### Calculated density and elastic constant C12 of crystals that contain aluminium

This page gathers density and elastic constant C12 for 6 crystals that contain aluminium. None of these numbers are measured. They come from r2SCAN calculations run in VASP.

\begin{tabular}{lrrr}
\hline
crystal & structure & density (g/cm³) & C12 (GPa) \\
\hline
AlIn4Sb5 & I-4m2 & 5.3 & 20 \\
Al3BiSbAs & P3m1 & 4.8 & 34 \\
Al2GaBiAs2 & P3m1 & 5.2 & 38 \\
AlGa5As6 & P3m1 & 5.0 & 43 \\
Al3AsP2 & P3m1 & 2.8 & 53 \\
AlSiCN & P3m1 & 3.2 & 120 \\
\hline
\end{tabular}

The density ranges from 2.8 g/cm³ for Al3AsP2 up to 5.3 g/cm³ for AlIn4Sb5. On the whole, a higher elastic constant C12 goes with a lower density in this table. Expect some exceptions. The tendency does not hold for Al2GaBiAs2 and Al3BiSbAs. The elastic constant C12 of Al2GaBiAs2 is 38 GPa and that of Al3BiSbAs is 34 GPa, but the density of Al2GaBiAs2 (5.2 g/cm³) is higher than that of Al3BiSbAs (4.8 g/cm³).